### Calculated mean nearest-neighbour distance and formation energy of crystals that contain strontium

The table that follows reports the mean nearest-neighbour distance and formation energy of 10 crystals that contain strontium, each calculated with PET-OMat-S in UPET 0.3.1.

```
crystal	mean nearest-neighbour distance (Å)	formation energy (eV/atom)
SrLaI4 (C2/c)	3.36	-1.6765
SrCa3LiGaAs4 (Cm)	2.71	-0.9955
Sr4Bi3 (I-43d)	3.42	-0.8674
SrVP2 (I4/mmm)	2.65	-0.7544
BaSrHf2Pt4Bi4 (R3m)	2.83	-0.6996
Sr2Au2SiGe (Pmm2)	2.79	-0.6730
SrTiNi2As2 (R3m)	2.46	-0.6691
SrCd2Sb2 (P-3m1)	3.03	-0.5016
SrAlGa (P-6m2)	2.87	-0.3765
SrAl2 (P6/mmm)	2.93	-0.2182
```

The data give no clear sign that the mean nearest-neighbour distance depends on the formation energy in this set. Of all the entries, SrAl2 reaches the highest formation energy, -0.2182 eV/atom, whereas SrLaI4 shows the lowest, -1.6765 eV/atom.